Below are 7 films that contain aluminium with their density of states near the Fermi level and work function, as calculated in CP2K with PBE+D3. These calculations start from structures that had already been relaxed with PBE.

```
crystal          crystal structure    film  DOS within 0.2 eV of the Fermi level (states/eV per atom)  work function (eV)
Al4Cu(001)                    C2/m  17.8 Å                                                      0.346               4.447
CaAlSi(11-20)                P-6m2   8.4 Å                                                      0.513               4.323
Al2Si(10-10)             CdI2 type   7.4 Å                                                      0.372               4.278
MgAlAg2(110)               Heusler   6.9 Å                                                      0.341               4.252
AlAg(100)                     P2/m  13.5 Å                                                      0.334               4.233
LiAl3(111)              Cu3Au type  20.9 Å                                                      0.388               4.155
Lu2Al2InAs(010)               Amm2   6.3 Å                                                      0.500               3.944
```

In terms of work function, Lu2Al2InAs(010) sits at the low end with 3.944 eV and Al4Cu(001) at the high end with 4.447 eV. In this table the work function and the density of states near the Fermi level do not seem to be related in any clear way.